### Computed values of substitution energy, distance to the site's neighbours and change in volume per atom for point defects in crystals that contain tungsten

The table lists the substitution energy, distance to the site's neighbours and change in volume per atom of 6 point defects in crystals that contain tungsten, calculated with PET-OMat-S in UPET 0.3.1.

| crystal | crystal structure | defect | substitution energy (eV) | mean distance to neighbours (Å) | change in volume (%) |
|---|---|---|---|---|---|
| NbWSi2C4 | P3m1 | B-doped, cell of 32 atoms | 0.708 | 2.097 | 0.78 |
| ZrWC | P3m1 | Mo-doped, cell of 27 atoms | 0.846 | 2.181 | -1.53 |
| TiW2CN2 | P-6m2 | Bi-doped, cell of 24 atoms | 7.614 | 2.396 | 4.19 |
| ThWB4 | Cmmm | La-doped, cell of 24 atoms | 0.478 | 2.928 | 0.25 |
| WSiGe | P4/mmm | Sn-doped, cell of 24 atoms | 1.191 | 2.767 | 2.04 |
| WB2 | P6_3/mmc | Mn-doped, cell of 48 atoms | 0.135 | 2.317 | -0.77 |

The table shows a tendency for the change in volume per atom to rise with the substitution energy. Although Mo-doped ZrWC has a higher substitution energy than La-doped ThWB4 (0.846 eV and 0.478 eV), its change in volume per atom of -1.53 % is smaller than the 0.25 % of La-doped ThWB4. Of the crystals listed, Bi-doped TiW2CN2 has the largest change in volume per atom (4.19 %) and Mo-doped ZrWC the smallest (-1.53 %). All defects are neutral, and their energies refer to atoms exchanged with the pure elements.